We calculated the volume per atom and density of 12 crystals that contain zinc. The method was RPBE+D3, and the runs were done in VASP.

```
crystal,structure,volume per atom (Å³),density (g/cm³)
Cu2ZnSnSe4,I-4,23.1,5.63
MgZn2CdTe4,Pm,31.8,5.09
MgZn2CdSe4,Pm,25.2,4.80
Mg2Zn4Te3Se3,P3m1,27.1,4.74
MgZn2O3,I-4m2,12.4,4.53
ZnCdGeS4,Imma,20.5,4.39
Mg3ZnO4,R-3m,9.7,4.31
Mg3ZnO4,Cmmm,9.7,4.31
Mg3ZnO4,P4/mmm,9.7,4.31
Mg3ZnO4,Pm-3m,9.8,4.31
Zn2Cd2SiGeS8,C2/m,20.0,4.23
ZnCdSiS4,Imma,19.5,4.06
```

Put the volume per atom next to the density. Where the volume per atom is larger, the density is mostly higher as well. Compare ZnCdSiS4 with Mg3ZnO4 (R-3m). The volume per atom is 19.5 Å³ for ZnCdSiS4 and 9.7 Å³ for Mg3ZnO4 (R-3m). The density is 4.06 g/cm³ for ZnCdSiS4 and 4.31 g/cm³ for Mg3ZnO4 (R-3m). So here the trend breaks, since the density of ZnCdSiS4 is lower.

The same thing happens with Zn2Cd2SiGeS8 and Mg3ZnO4 (Cmmm). Zn2Cd2SiGeS8 has a volume per atom of 20.0 Å³, and Mg3ZnO4 (Cmmm) has 9.7 Å³. That gives Zn2Cd2SiGeS8 the larger volume per atom. But in density it is 4.23 g/cm³ against 4.31 g/cm³, so Zn2Cd2SiGeS8's density is lower. Here is the rule we use. Take the mean atomic mass in u. Divide it by the volume per atom in Å³. Multiply by 1.6605, and the result is the density in g/cm³. Cu2ZnSnSe4 has the highest density here, 5.63 g/cm³. ZnCdSiS4 has the lowest, 4.06 g/cm³.